### How crystals that contain zinc differ in band gap and mean nearest-neighbour distance

Here are 7 crystals that contain zinc, with their band gap and mean nearest-neighbour distance as calculated with PBE using VASP 6.6.1. No calculation was needed for the mean atomic mass, which the formula determines.

```
crystal,structure,band gap (eV),mean nearest-neighbour distance (Å),mean atomic mass (u)
MgZnI4,I4_1/amd,0.00,3.241,99.55
ZnPd2,Pnma,0.00,2.604,92.74
Ti4ZnPbC2,P-6m2,0.00,2.341,61.01
Cs2ZnMoF6,Fm-3m,0.00,2.380,54.11
NaYZn6P5,I4mm,0.00,2.558,50.70
Zn2SnO3,Cm,0.77,2.035,49.58
Mg3ZnO4,P-3m1,2.33,2.030,25.29
```

Looking at mean nearest-neighbour distance alone, MgZnI4 leads with 3.241 Å, and Mg3ZnO4 trails with 2.030 Å. Where the mean atomic mass is higher, the mean nearest-neighbour distance is mostly larger too. Not every pair fits. With a mean atomic mass of 61.01 u, Ti4ZnPbC2 is ahead of NaYZn6P5 at 50.70 u, but its mean nearest-neighbour distance of 2.341 Å is smaller than the 2.558 Å of NaYZn6P5. Not every crystal listed here is guaranteed to be makeable. Calculations of this kind cannot settle that, and some exist only on paper.